This table summarises the outward shift of the neighbours, defect formation energy and maximum shift of a host atom of 15 point defects in crystals that contain gallium. Each value comes from a PBEsol calculation run in Quantum ESPRESSO 7.5.

```
crystal      crystal structure                                              defect  mean outward shift of neighbours (Å)  defect formation energy (eV)  max. shift of a host atom (Å)
Al3Ga2P5                  Imm2   Ga-on-Al antisite (site 1 of 2), cell of 30 atoms                                -0.004                           0.3                          0.005
LiGaPd2                Heusler                        Ga vacancy, cell of 31 atoms                                -0.029                           2.4                          0.029
Al3Ga3In2N8                 Pm   Al-on-Ga antisite (site 1 of 3), cell of 32 atoms                                -0.044                          -1.7                          0.048
MnGa                    P4/mmm                 Ga-on-Mn antisite, cell of 32 atoms                                 0.019                           0.4                          0.105
GaP                  rock salt                  P-on-Ga antisite, cell of 32 atoms                                -0.122                           0.4                          0.122
GaIn3As3P                 Pmm2                 In-on-Ga antisite, cell of 32 atoms                                 0.139                           0.2                          0.141
Al2GaInO6                   R3                 Ga-on-In antisite, cell of 40 atoms                                -0.102                          -0.7                          0.159
Sc5GaN6                  P-6m2          Sc vacancy (site 3 of 3), cell of 35 atoms                                 0.142                          10.2                          0.169
Ga2CO                     P3m1  Ga vacancy (next to 3 C and 1 O), cell of 35 atoms                                 0.143                           4.9                          0.174
LaGaO3                    R-3c                        La vacancy, cell of 29 atoms                                 0.193                          12.8                          0.193
AlGaIn2O6                   R3                 In-on-Al antisite, cell of 40 atoms                                 0.162                           3.7                          0.217
GaInN2                    P3m1          Ga vacancy (site 2 of 2), cell of 31 atoms                                 0.244                           6.7                          0.260
Al3Ga2InN6                  Cm          Al vacancy (site 1 of 3), cell of 35 atoms                                 0.225                           9.5                          0.303
NbGaO4                  Pmc2_1           O vacancy (site 2 of 4), cell of 23 atoms                                -0.099                           5.7                          0.303
GaIn2N3                   P3m1          Ga vacancy (site 1 of 2), cell of 35 atoms                                 0.562                           6.7                          0.650
```

The maximum shift of a host atom ranges from 0.005 Å for the Ga-on-Al antisite in Al3Ga2P5 to 0.650 Å for the Ga vacancy in GaIn2N3. As a rule, though not in every case, the defect formation energy is higher where the maximum shift of a host atom is larger.

Compare the Ga-on-In antisite in Al2GaInO6 with the Ga vacancy in LiGaPd2: the former has the larger maximum shift of a host atom, at 0.159 Å against 0.029 Å, but its defect formation energy of -0.7 eV is lower than the 2.4 eV of the Ga vacancy in LiGaPd2. Averaged over the 5 crystals that contain nitrogen, the maximum shift of a host atom is 0.286 Å. The remaining crystals average 0.145 Å. Only neutral defects are considered, and atoms added or removed are exchanged with the pure elements.